## Calculated Fermi velocity, lattice parameter a, maximum zone-centre phonon frequency without LO shift and minimum optical phonon frequency of crystals of the Cu3Au type

Here you find 10 crystals of the Cu3Au type with their Fermi velocity, lattice parameter a, maximum zone-centre phonon frequency without LO shift and minimum optical phonon frequency, each calculated with PBEsol in Quantum ESPRESSO.

| crystal | mean Fermi velocity (×10⁵ m/s) | a (Å) | max. phonon at Γ, no LO shift (cm⁻¹) | min. optical phonon at Γ (cm⁻¹) |
|---|---|---|---|---|
| InCd3 | 14.5 | 4.4312 | 122 | 61.60 |
| AuHg3 | 9.9 | 4.3462 | 98 | 36.18 |
| CuHg3 | 10.9 | 4.2396 | 114 | 38.04 |
| Zn3In | 15.6 | 4.0639 | 163 | 51.46 |
| GaAg3 | 11.5 | 4.0329 | 172 | 92.40 |
| Au3Pd | 9.1 | 4.0279 | 175 | 97.06 |
| Ta3Ni | 3.6 | 3.9974 | 196 | 109.77 |
| AuPt3 | 4.1 | 3.9531 | 188 | 117.00 |
| TaPd3 | 2.1 | 3.9181 | 208 | 112.15 |
| Ni3Au | 2.2 | 3.6392 | 259 | 142.83 |

The Fermi velocity ranges from 2.1 ×10⁵ m/s for TaPd3 up to 15.6 ×10⁵ m/s for Zn3In. You can see a tendency for the Fermi velocity to be higher where the lattice parameter a is larger. The tendency breaks for AuHg3 and Zn3In. With 4.3462 Å against 4.0639 Å, the lattice parameter a of AuHg3 is larger, yet its Fermi velocity (9.9 ×10⁵ m/s) is lower than that of Zn3In (15.6 ×10⁵ m/s). With lattice parameters a of 4.0279 Å and 3.9974 Å, Au3Pd and Ta3Ni are close in lattice parameter a, yet their Fermi velocities (9.1 ×10⁵ m/s against 3.6 ×10⁵ m/s) are clearly apart.